Calculated minimum direct gaps for crystals that contain caesium

For 14 crystals that contain caesium, I give the minimum direct gaps below. These are calculated values, obtained with PBEsol+D3(BJ) as implemented in GPAW 26.7.0. I used structures that had already been relaxed with PBEsol. The mean atomic mass is not a calculated result. It follows directly from the formula.

| crystal | structure | mean atomic mass (u) | minimum direct gap (eV) |
|---|---|---|---|
| Cs2SnCl6 | Fm-3m | 66.36 | 2.60 |
| Cs3Sb2Cl9 | P321 | 68.66 | 2.22 |
| Cs3As2Cl9 | P-3m1 | 61.97 | 2.39 |
| CsS3Cl | R3m | 52.91 | 1.73 |
| CsCu2I3 | Cmcm | 106.78 | 1.85 |
| Cs2LaAgCl6 | Fm-3m | 72.53 | 3.62 |
| CsS3F | R3m | 49.62 | 1.71 |
| Cs6Br4O | R-3c | 103.01 | 2.02 |
| Cs3Bi2Cl9 | P321 | 81.12 | 2.95 |
| Cs3P2Cl9 | P-3m1 | 55.69 | 2.00 |
| Cs2SnPbCl6 | P4/mmm | 80.44 | 1.02 |
| CsPbBr3 | Pnma | 115.96 | 2.83 |
| Cs2GeSnCl6 | P4/mmm | 66.99 | 0.19 |
| CsCu2Br3 | Cmcm | 83.29 | 1.46 |

Cs2LaAgCl6 has the largest minimum direct gap here (3.62 eV), while Cs2GeSnCl6 has the smallest (0.19 eV). I find no clear link between the minimum direct gap and the mean atomic mass for these crystals.